**Point defects in crystals that contain zinc: distance to the site's neighbours, change in volume per atom and maximum gap near the Fermi level**

Here are 10 point defects in crystals that contain zinc with their distance to the site's neighbours, change in volume per atom and maximum gap near the Fermi level. These values come from r2SCAN calculations run in the unnamed plane-wave code.

| crystal | crystal structure | defect | mean distance to neighbours (Å) | change in volume (%) | max. gap near the Fermi level (eV) |
|---|---|---|---|---|---|
| Zn3Al2Se6 | R3 | I-doped, cell of 44 atoms | 2.93 | 2.18 | 2.39 |
| MgZn5S6 | Cm | Ga-doped, cell of 36 atoms | 2.45 | 1.22 | 2.43 |
| ZnS | P6_3mc | Ru-doped, cell of 32 atoms | 2.35 | 0.07 | 0.34 |
| InGaZnO4 | R3m | Sb-doped, cell of 28 atoms | 2.28 | 1.94 | 1.04 |
| ZnGeO3 | R3c | Se-doped, cell of 40 atoms | 2.27 | 5.21 | 1.37 |
| ZnAl2O4 | spinel | 12.5% Se | 2.15 | 1.97 | 2.71 |
| MgZn3Cd2O6 | C2 | 12.5% Sb | 2.10 | 0.76 | 0.93 |
| ZnSiO3 | R-3 | B-doped, cell of 40 atoms | 2.05 | 0.00 | 4.09 |
| Zn2Cd2SeS3 | P3m1 | N-doped, cell of 32 atoms | 2.03 | -3.33 | 1.29 |
| ZnCr2O4 | I4_1/amd | N-doped, cell of 28 atoms | 1.94 | -0.26 | 1.57 |

There is a general tendency for the change in volume per atom to be larger when the distance to the site's neighbours is larger, but it is a tendency, not a strict rule. Ga-doped MgZn5S6 and Se-doped ZnGeO3 go against the trend. The distance to the site's neighbours is larger for Ga-doped MgZn5S6 (2.45 Å versus 2.27 Å), but the change in volume per atom of Ga-doped MgZn5S6 (1.22 %) is smaller than that of Se-doped ZnGeO3 (5.21 %). We see the same kind of exception with Ru-doped ZnS and ZnAl2O4 with 12.5% Se. Although the distance to the site's neighbours of Ru-doped ZnS is larger (2.35 Å against 2.15 Å), its change in volume per atom is smaller: 0.07 % for Ru-doped ZnS versus 1.97 % for ZnAl2O4 with 12.5% Se. The largest distance to the site's neighbours in the table belongs to I-doped Zn3Al2Se6 (2.93 Å). The smallest belongs to N-doped ZnCr2O4 (1.94 Å). If you take the 6 entries that contain oxygen, their distance to the site's neighbours averages 2.13 Å. For the others the average is 2.44 Å.